### Computed maximum atomic spin moment, work function and density of states near the Fermi level across films with (0001) faces

We report the maximum atomic spin moment, work function and density of states near the Fermi level of 10 films with (0001) faces, calculated at the LDA level with SIESTA. Before the calculations, the structures were relaxed using PBEsol.

| crystal | crystal structure | film | max. spin moment of an atom (μB) | work function (eV) | DOS within 0.2 eV of the Fermi level (states/eV per atom) |
|---|---|---|---|---|---|
| NiPdPt(0001) | – | 13 Å, Pd at the surface | 0.89 | 5.446 | 1.72 |
| NiPt2(0001) | – | 13 Å, Pt at the surface | 0.88 | 5.871 | 1.65 |
| CoNi3(0001) | P6_3/mmc | 6.0 Å | 1.75 | 5.322 | 1.54 |
| CoRu(0001) | – | 9 Å, Co at the surface | 1.47 | 4.703 | 1.37 |
| NiAgAu(0001) | – | 14 Å, Ni at the surface | 0.55 | 4.692 | 1.31 |
| Fe2Ni(0001) | CdI2 type | 12.1 Å | 3.04 | 3.862 | 1.28 |
| Fe2Co3(0001) | – | 10 Å, Fe at the surface | 2.29 | 5.158 | 1.23 |
| Co(0001) | – | 10 Å, Co at the surface | 1.64 | 5.173 | 1.00 |
| VGe2(0001) | P6_222 | 8.8 Å | 1.21 | 4.347 | 0.86 |
| Fe2O3(0001) | R-3c | 6.6 Å | 3.44 | 4.512 | 0.84 |

As a general tendency, the work function is larger in crystals whose density of states near the Fermi level is higher. An exception appears for NiAgAu(0001) and Co(0001), where NiAgAu(0001) has the higher density of states near the Fermi level (1.31 states/eV per atom against 1.00 states/eV per atom) but a smaller work function (4.692 eV against 5.173 eV).

Likewise, Fe2Ni(0001) combines a higher density of states near the Fermi level than Fe2O3(0001) (1.28 states/eV per atom compared with 0.84 states/eV per atom) with a work function that is smaller (3.862 eV compared with 4.512 eV). In this set, the work function spans 3.862 eV (Fe2Ni(0001)) to 5.871 eV (NiPt2(0001)).